**Change in volume per atom and distance to the site's neighbours of point defects in crystals that contain strontium**

Here we look at 12 point defects in crystals that contain strontium. For each one, PBEsol calculations in the unnamed plane-wave code gave the change in volume per atom and distance to the site's neighbours shown in the table.

```
crystal    crystal structure                      defect  change in volume (%)  mean distance to neighbours (Å)
Sr3BPO3             P6_3/mmc                     12.5% S                 0.006                             3.29
SrS                rock salt   P-doped, cell of 54 atoms                 0.312                             3.02
SrS3                    Aea2                    12.5% Lu                -2.937                             2.98
Sr3SiO                  Pnma   P-doped, cell of 40 atoms                 4.468                             2.78
SrTiO3                I4/mcm  Sc-doped, cell of 40 atoms                -1.519                             2.66
SrYCuSe3                Cmcm                    16.7% Pd                 0.068                             2.57
Sr2ZnBiP              P2_1/m  Ge-doped, cell of 30 atoms                -1.398                             2.45
SrSi2                 P4_332  Al-doped, cell of 24 atoms                 0.929                             2.44
SrSnO3                  Imma                     4.17% S                 3.179                             2.37
BaSrZr2O6              I-42m  Nb-doped, cell of 40 atoms                -0.709                             2.03
SrHfO3                I4/mcm                      25% Ta                -1.034                             2.01
SrSO3                 P2_1/m  Se-doped, cell of 30 atoms                 1.414                             1.71
```

The largest distance to the site's neighbours in the table belongs to Sr3BPO3 with 12.5% S (3.29 Å), the smallest to Se-doped SrSO3 (1.71 Å). Sorting by distance to the site's neighbours does not sort the crystals by change in volume per atom in any clear way, so the two seem unrelated in this table.